## Calculated maximum atomic spin moment, distance to the site's neighbours, change in volume per atom and density of states near the Fermi level for point defects in crystals that contain cobalt

Using PBEsol in VASP 6.6.1, we calculated the maximum atomic spin moment, distance to the site's neighbours, change in volume per atom and density of states near the Fermi level of 11 point defects in crystals that contain cobalt, which the table below summarizes.

\begin{tabular}{lrrrrrr}
\hline
crystal & crystal structure & defect & max. spin moment of an atom (μB) & mean distance to neighbours (Å) & change in volume (\%) & DOS within 0.4 eV of the Fermi level (states/eV per atom) \\
\hline
ScCo2Sn & Heusler & Lu-doped, cell of 32 atoms & 0.62 & 2.6911 & 0.870 & 0.558 \\
CoS2 & Pa-3 & 12.5\% Se & 0.78 & 2.3191 & 2.258 & 0.626 \\
Al2CoCu3 & R-3m & 8.33\% Pt & 0.67 & 2.5242 & 1.177 & 0.754 \\
Co5Cu & P-62m & 25\% Ni & 1.59 & 2.4436 & -0.401 & 0.903 \\
Co3Cu3Pt2 & P4mm & 25\% Ir & 1.75 & 2.5725 & -0.346 & 0.921 \\
Co & hcp & 2.78\% Au & 1.62 & 2.5256 & 2.053 & 0.957 \\
Co3Pd & P-6m2 & 25\% Pt & 1.75 & 2.5957 & 0.594 & 0.983 \\
Fe2CoNi & P4/mmm & 12.5\% Au & 2.56 & 2.5667 & 2.358 & 1.021 \\
Co4PdPt3 & Cmmm & 8.33\% Ni & 1.83 & 2.5657 & -1.070 & 1.190 \\
CoPt & P4/mmm & 6.25\% Ir & 1.83 & 2.6162 & -0.175 & 1.222 \\
TaNb3Co8 & R3m & 12.5\% Fe & 1.05 & 2.3466 & 0.320 & 1.466 \\
\hline
\end{tabular}

Crystals with a larger maximum atomic spin moment tend to have a higher density of states near the Fermi level as well. Compared with TaNb3Co8 with 12.5% Fe, Co3Cu3Pt2 with 25% Ir has a larger maximum atomic spin moment (1.75 μB against 1.05 μB) but a lower density of states near the Fermi level (0.921 states/eV per atom against 1.466 states/eV per atom), contrary to the trend.